Using SIESTA at the WC level, we obtain the density of states near the Fermi level and maximum atomic spin moment of 12 point defects in crystals that contain iron, listed in the table. We take the crystal structures as relaxed with PBEsol and do not relax them again.

<table>
<tr><th>crystal</th><th>crystal structure</th><th>defect</th><th>DOS within 0.4 eV of the Fermi level (states/eV per atom)</th><th>max. spin moment of an atom (μB)</th></tr>
<tr><td>Mn2FeSe2S</td><td>P3m1</td><td>Se vacancy (next to 3 Fe and 3 Mn), cell of 23 atoms</td><td>0.73</td><td>4.15</td></tr>
<tr><td>Fe5Ni3Pt2</td><td>P4/mmm</td><td>20% Ru</td><td>0.94</td><td>2.74</td></tr>
<tr><td>KLaTaFeO6</td><td>P4mm</td><td>16.7% N</td><td>0.25</td><td>2.78</td></tr>
<tr><td>ScFe2</td><td>P6_3/mmc</td><td>12.5% Mn</td><td>0.91</td><td>1.41</td></tr>
<tr><td>TiFe2Sn</td><td>Heusler</td><td>25% Co</td><td>0.53</td><td>0.74</td></tr>
<tr><td>FeNiB2</td><td>Amm2</td><td>25% Co</td><td>0.45</td><td>1.24</td></tr>
<tr><td>MnFe2Si</td><td>Heusler</td><td>Ru-doped, cell of 32 atoms</td><td>0.78</td><td>2.35</td></tr>
<tr><td>AlFeCu3Pd3</td><td>P-4m2</td><td>16.7% Ga</td><td>0.61</td><td>3.22</td></tr>
<tr><td>Ba2NbFeO6</td><td>P4/mmm</td><td>25% La</td><td>0.25</td><td>3.42</td></tr>
<tr><td>MnFePdSi</td><td>F-43m</td><td>25% Pt</td><td>0.45</td><td>3.27</td></tr>
<tr><td>AlGaFe3</td><td>R-3m</td><td>25% Cd</td><td>0.76</td><td>2.06</td></tr>
<tr><td>MnFe2Ni5Pt4</td><td>P4mm</td><td>20% Au</td><td>0.88</td><td>3.41</td></tr>
</table>

The Se vacancy in Mn2FeSe2S has the largest maximum atomic spin moment in the table (4.15 μB), and TiFe2Sn with 25% Co has the smallest maximum atomic spin moment (0.74 μB). We find no clear connection between the density of states near the Fermi level and the maximum atomic spin moment here.